Table of crystals that contain carbon: density and mean nearest-neighbour distance

Calculated density and mean nearest-neighbour distance are given for 9 crystals that contain carbon. The calculations were done with PET-MAD-S 1.6 in UPET. The column of mean atomic mass comes from the formula, not from the calculations.

```
crystal     structure  mean atomic mass (u)  density (g/cm³)  mean nearest-neighbour distance (Å)
Li3SiC2          Imm2                  12.2            1.337                                 1.86
ZrSi7C8          P3m1                  24.0            3.603                                 1.90
ZrSi3C4          P3m1                  27.9            3.933                                 1.93
Ti4Ru2C3N3         Pm                  39.3            6.496                                 2.07
Mo2C            P-3m1                  68.0            8.982                                 2.11
HfTa5Si3C3         Cm                 100.3           11.826                                 2.27
Si2Ge3Pb2C       Cmm2                  87.6            6.378                                 2.27
Zr3HfC3N         Immm                  62.8            8.190                                 2.32
PbC         NiAs type                 109.6           10.753                                 2.57
```

- The density ranges from 1.337 g/cm³ for Li3SiC2 to 11.826 g/cm³ for HfTa5Si3C3.
- A tendency is seen between mean atomic mass and density. Where the mean atomic mass is higher, the density is mostly higher too.
- Against this tendency, the density of Si2Ge3Pb2C (6.378 g/cm³) is lower than that of Zr3HfC3N (8.190 g/cm³), although Si2Ge3Pb2C has a higher mean atomic mass (87.6 u against 62.8 u).
- Heavier atoms are found in Si2Ge3Pb2C than in Zr3HfC3N. Even so, Si2Ge3Pb2C is less dense. Density is the mean atomic mass divided by the volume per atom, and the volume per atom of Si2Ge3Pb2C is 22.80 Å³, against 12.73 Å³ for Zr3HfC3N. The larger volume is the reason.
- Averaged over the 5 crystals that contain silicon, the density is 5.415 g/cm³. Averaged over the others, it is 8.605 g/cm³.